# Computed degree of spin polarisation near the Fermi level and net spin moment per atom for a set of crystals of four elements

Listed in the table are the degree of spin polarisation near the Fermi level and net spin moment per atom of 10 crystals of four elements, computed with PBEsol using the Quantum ESPRESSO code.

| crystal | structure | degree of spin polarisation (%) | net moment per atom (μB) |
|---|---|---|---|
| SrMnPbBi | I4/mmm | 22.94 | 1.00 |
| Na2VMoO4 | C2/m | 1.24 | 0.09 |
| GaCuSn2O6 | Pmm2 | 55.94 | 0.02 |
| ZrTiCoSi2 | I-4m2 | 32.49 | 0.20 |
| MnWMoB2 | Cmmm | 7.68 | 0.41 |
| La2MnSiO6 | P4/mmm | 67.10 | 0.33 |
| TiAl2BiO6 | R3 | 99.76 | 0.10 |
| MnNiRhSn | F-43m | 31.70 | 1.06 |
| VAlHN2 | P-6m2 | 38.55 | 0.14 |
| MnZnCd2O4 | P3m1 | 58.10 | 0.60 |

The degree of spin polarisation near the Fermi level and the net spin moment per atom seem to vary independently in this set of crystals, with no clear pattern linking them.